## Longitudinal speed of sound and formation energy of crystals that contain arsenic

Calculated values, r2SCAN in GPAW: longitudinal speed of sound and formation energy for 11 crystals that contain arsenic, one row per crystal. The mean atomic mass is fixed by the formula, so it is not part of the calculated results.

```
crystal                mean atomic mass (u)  longitudinal speed of sound (km/s)  formation energy (eV/atom)
BeCdGe2As4 (I-4)                         71                                 4.9                      −0.168
CdSnAs2 (I-42d)                          95                                 4.0                      −0.207
ZnSnAs2 (I-42d)                          83                                 4.5                      −0.272
Ga2CdGeAs4 (I-42m)                       78                                 4.7                      −0.297
In2CdSnAs4 (I-42m)                       95                                 4.1                      −0.303
AlGa2SbAs2 (P3m1)                        73                                 5.0                      −0.367
GaInAs2 (P-4m2)                          84                                 4.6                      −0.406
Ga5InAs6 (P3m1)                          76                                 4.9                      −0.430
Ga2AgAsSeS (C222_1)                      72                                 4.4                      −0.517
BaCd2As2 (P-3m1)                        102                                 3.8                      −0.794
ZrCoAs (half-Heusler)                    75                                 6.1                      −0.916
```

The longitudinal speed of sound runs from 3.8 km/s for BaCd2As2 up to 6.1 km/s for ZrCoAs. The longitudinal speed of sound and the mean atomic mass tend to move in opposite directions in this table, although a few rows break the pattern. Ga2CdGeAs4 and Ga2AgAsSeS do not fit the trend: longitudinal speed of sound 4.7 km/s against 4.4 km/s, yet mean atomic mass 78 u against 72 u, so the mean atomic mass of Ga2CdGeAs4 is higher. The 5 crystals that contain cadmium have a mean longitudinal speed of sound of 4.3 km/s, the others one of 4.9 km/s.